# Lattice parameter a, minimum optical phonon frequency, elastic constant C12 and Young's modulus of crystals of space group R-3

Here we list lattice parameter a, minimum optical phonon frequency, elastic constant C12 and Young's modulus for 10 crystals of space group R-3. The calculations used PBEsol and were run in Quantum ESPRESSO.

\begin{tabular}{lrrrr}
\hline
crystal & a (Å) & min. optical phonon at Γ (cm⁻¹) & C12 (GPa) & Young's modulus (GPa) \\
\hline
NaAsF6 & 5.3824 & 61 & -2.8 & 16.78 \\
LiBiO3 & 5.4743 & 88 & 78.1 & 52.22 \\
CdSnF6 & 5.3711 & 97 & -4.9 & 32.95 \\
CdTiO3 & 5.2292 & 111 & 156.8 & 141.07 \\
MgCdC2O6 & 4.7991 & 130 & 87.9 & 125.75 \\
ScAlGa2O6 & 5.1086 & 140 & 146.4 & 253.78 \\
CaMgC2O6 & 4.8137 & 147 & 70.7 & 117.50 \\
MgZrB2O6 & 4.7560 & 165 & 100.2 & 195.48 \\
Al3GaO6 & 4.8354 & 212 & 119.0 & 282.42 \\
MgSiO3 & 4.7479 & 279 & 146.2 & 307.91 \\
\hline
\end{tabular}

The highest elastic constant C12 belongs to CdTiO3 (156.8 GPa). The lowest elastic constant C12 belongs to CdSnF6 (-4.9 GPa). Crystals with a higher Young's modulus mostly have a higher elastic constant C12 as well. There are exceptions. Compare Al3GaO6 and CdTiO3. Al3GaO6 has the higher Young's modulus, 282.42 GPa against 141.07 GPa. But its elastic constant C12 is lower, 119.0 GPa against 156.8 GPa. Not all of these crystals may be possible to make. Calculations of this kind do not show this. Some exist only on paper.